**The minimum direct gaps of crystals of space group P31m**

I ran r2SCAN calculations in GPAW 26.7.0 for 6 crystals of space group P31m, and the table below gives the minimum direct gaps that came out of them. Before these calculations, the structures were relaxed with PBEsol. The mean atomic mass is listed only for reference, since it follows from the formula rather than from the calculations.

| crystal | minimum direct gap (eV) | mean atomic mass (u) |
|---|---|---|
| AlGa5N6 | 2.9 | 38 |
| ScAl3In2N6 | 2.8 | 37 |
| ScAl2In3N6 | 1.7 | 44 |
| ScGa3In2N6 | 1.9 | 47 |
| Al2GaIn3N6 | 1.2 | 46 |
| Ga5InAs6 | 0.7 | 76 |

- The largest minimum direct gap belongs to AlGa5N6 and the smallest minimum direct gap belongs to Ga5InAs6, with values of 2.9 eV and 0.7 eV.
- The mean atomic mass and the minimum direct gap broadly run against each other here, so that a higher mean atomic mass usually comes with a smaller minimum direct gap.
- Not every pair fits, though. AlGa5N6 has a mean atomic mass of 38 u and ScAl3In2N6 one of 37 u, so AlGa5N6 is the one with the higher mean atomic mass, and still its minimum direct gap of 2.9 eV is larger than the 2.8 eV of ScAl3In2N6.